The following values of density and longitudinal speed of sound for 16 crystals of space group P3m1 that contain oxygen are calculated, not measured. The calculations used SevenNet-0 as implemented in SevenNet 0.13.0.

| crystal | density (g/cm³) | longitudinal speed of sound (km/s) |
|---|---|---|
| MgBeO2 | 2.8 | 8.446 |
| MgNiO2 | 5.0 | 7.073 |
| Mg3CdO4 | 3.9 | 6.191 |
| CaZn2O3 | 4.3 | 5.539 |
| Zn2CuO3 | 5.5 | 5.484 |
| ZnCuO2 | 5.5 | 5.264 |
| MgZnCd2O4 | 5.4 | 5.006 |
| YAlO3 | 4.2 | 4.990 |
| MgCd2CoO4 | 5.3 | 4.878 |
| La5YO9 | 6.3 | 4.757 |
| Zn3HgO4 | 7.0 | 4.606 |
| LaGdO3 | 7.3 | 4.597 |
| GdLuO3 | 9.3 | 4.502 |
| HfTiSO | 8.3 | 4.428 |
| Rb2Al2BiSbO7 | 4.4 | 3.706 |
| MgHg7O8 | 9.2 | 3.274 |

Of the crystals listed, MgBeO2 has the highest longitudinal speed of sound (8.446 km/s) and MgHg7O8 the lowest (3.274 km/s). Crystals with a higher longitudinal speed of sound generally have a lower density, though not without exception. Compare La5YO9 and Rb2Al2BiSbO7: the longitudinal speed of sound is higher for La5YO9 (4.757 km/s as opposed to 3.706 km/s), yet the density of La5YO9 is higher, at 6.3 g/cm³ against 4.4 g/cm³.